Calculated density of states near the Fermi level and density across crystals of space group I4/mmm

We run VASP with rev-vdW-DF2 on 19 crystals of space group I4/mmm and report their calculated density of states near the Fermi level and density in the table. The column for mean atomic mass follows directly from each formula and involves no calculation of the crystal.

```
crystal  mean atomic mass (u)  DOS within 0.2 eV of the Fermi level (states/eV per atom)  density (g/cm³)
Ge2Sn                    88.0                                                       0.54            6.697
WP2                      81.9                                                       0.57            9.874
MnPb2N2                  99.5                                                       0.27            8.649
WAs2                    111.2                                                       0.70           10.081
P                        31.0                                                       0.61            3.309
TiGa3                    64.3                                                       0.37            6.847
HfTa3C4                  96.2                                                       0.29           14.015
TlCu2S2                  79.1                                                       0.58            6.913
TiAl3                    32.2                                                       0.45            3.390
CaSi2                    32.1                                                       0.41            2.316
HfH2                     60.2                                                       0.17           11.624
LiCd2P2                  58.7                                                       0.39            4.635
LiCu2P2                  39.2                                                       0.20            4.540
FePb2N2                  99.7                                                       0.52            8.780
I                       126.9                                                       0.52            5.558
Ti2CS2                   34.4                                                       0.34            3.279
CuF                      41.3                                                       0.61            5.748
Cd2Pd                   110.4                                                       0.36            9.930
TlNi2S2                  77.2                                                       0.94            7.132
```

HfTa3C4 shows the highest density in the table (14.015 g/cm³), while CaSi2 shows the lowest (2.316 g/cm³). A higher mean atomic mass tends to go with a higher density in this set. One exception involves I and HfH2. The mean atomic mass of I is higher (126.9 u against 60.2 u), but its density is lower (5.558 g/cm³ against 11.624 g/cm³). Density divides mean atomic mass by volume per atom. For I the volume per atom is 37.92 Å³, for HfH2 it is 8.60 Å³, and this extra room makes I the less dense of the two even though its atoms are heavier. For the 3 crystals that contain titanium, the mean density is 4.505 g/cm³, while the remaining crystals average 7.488 g/cm³.